# Calculated volumes per atom for crystals that contain lead

Values of volumes per atom for 6 crystals that contain lead are given below. They were computed with VASP 6.6.1 using PBE+SOC. The mean atomic mass listed for each crystal follows directly from its formula.

| crystal | mean atomic mass (u) | volume per atom (Å³) |
|---|---|---|
| PbTe (rock salt) | 167 | 35.4 |
| PbTe (CsCl type) | 167 | 32.1 |
| PbSe (Fmm2) | 143 | 58.5 |
| PbSe (rock salt) | 143 | 30.0 |
| PbS (zinc blende) | 120 | 36.7 |
| PbO2 (fluorite) | 80 | 13.2 |

There is no evident relation between mean atomic mass and volume per atom among these crystals. Of all entries, PbSe (Fmm2) has the largest volume per atom, at 58.5 Å³, and PbO2 the smallest, at 13.2 Å³.